## Memo on maximum zone-centre phonon frequency without LO shift, minimum optical phonon frequency and density of crystals of space group P-3m1

The maximum zone-centre phonon frequency without LO shift, minimum optical phonon frequency and density of 10 crystals of space group P-3m1 are tabulated below. I obtained them from calculations with LDA, carried out in VASP 6.6.1.

| crystal | max. phonon at Γ, no LO shift (cm⁻¹) | min. optical phonon at Γ (cm⁻¹) | density (g/cm³) |
|---|---|---|---|
| BaPb2Bi2 | 86 | 28 | 8.813 |
| Ge2As2Te5 | 193 | −35 | 6.593 |
| BaMg2Bi2 | 229 | 52 | 6.169 |
| Ba2TiNbS6 | 395 | −74 | 4.653 |
| La2SO2 | 413 | 109 | 6.037 |
| La2O3 | 448 | 108 | 6.957 |
| Y2O3 | 521 | 146 | 5.812 |
| MgBe2P2 | 531 | 162 | 2.516 |
| Lu2O3 | 565 | 111 | 11.172 |
| AlIn2N3 | 619 | 116 | 7.586 |

Of all entries, MgBe2P2 shows the highest minimum optical phonon frequency (162 cm⁻¹), while Ba2TiNbS6 shows the lowest minimum optical phonon frequency (−74 cm⁻¹). Sorting the table by minimum optical phonon frequency puts most crystals in a similar order by maximum zone-centre phonon frequency without LO shift, so a higher minimum optical phonon frequency usually means a higher maximum zone-centre phonon frequency without LO shift. Not every crystal fits. Compared with Ba2TiNbS6, BaPb2Bi2 has a higher minimum optical phonon frequency (28 cm⁻¹ versus −74 cm⁻¹) but a lower maximum zone-centre phonon frequency without LO shift (86 cm⁻¹ versus 395 cm⁻¹). Y2O3 and Lu2O3 are a second exception: Y2O3 has the higher minimum optical phonon frequency (146 cm⁻¹ against 111 cm⁻¹), yet its maximum zone-centre phonon frequency without LO shift of 521 cm⁻¹ is lower than the 565 cm⁻¹ of Lu2O3. Averaged over the 3 crystals that contain barium, the minimum optical phonon frequency is 2 cm⁻¹, against 102 cm⁻¹ for the rest.

Negative entries in the phonon table are imaginary frequencies, not real negative ones. I read each of them as a sign that the structure is unstable in this form.